### Crystals that contain oxygen: band gap and effective hole mass

Below are the band gap and effective hole mass of 8 crystals that contain oxygen. None of these numbers are measured. They come from r2SCAN+D3(BJ) calculations done in VASP. All structures used here come from an earlier relaxation with PBEsol. The mean atomic mass column comes from the chemical formula alone, not from the calculations.

```
crystal           band gap (eV)  mean atomic mass (u)  hole mass (mₑ)
Li4GeO4 (Cmcm)             4.96                 18.27            1.97
Si2GeSnO8 (Immm)           3.23                 31.29            1.34
SiGeAs2O (Cc)              1.02                 53.31            0.52
Li4SiO4 (Cmcm)             6.14                 13.32            2.67
Ga2O3 (R-3c)               3.43                 37.49            1.38
SiGeP2O (Cc)               1.35                 35.73            0.67
SiSnC2O8 (Imm2)            2.98                 24.90            2.60
SiGe2SnO8 (Imm2)           2.50                 35.00            1.35
```

If you compare effective hole masses and band gaps, the crystals with the larger effective hole masses mostly also have the larger band gaps. SiSnC2O8 goes against this. Its effective hole mass is larger than that of Ga2O3 (2.60 mₑ against 1.38 mₑ), yet its band gap is smaller (2.98 eV against 3.43 eV). Looking at the effective hole mass, the range runs from 0.52 mₑ for SiGeAs2O up to 2.67 mₑ for Li4SiO4. The 5 crystals that contain germanium have a mean effective hole mass of 1.17 mₑ, while the rest average 2.22 mₑ.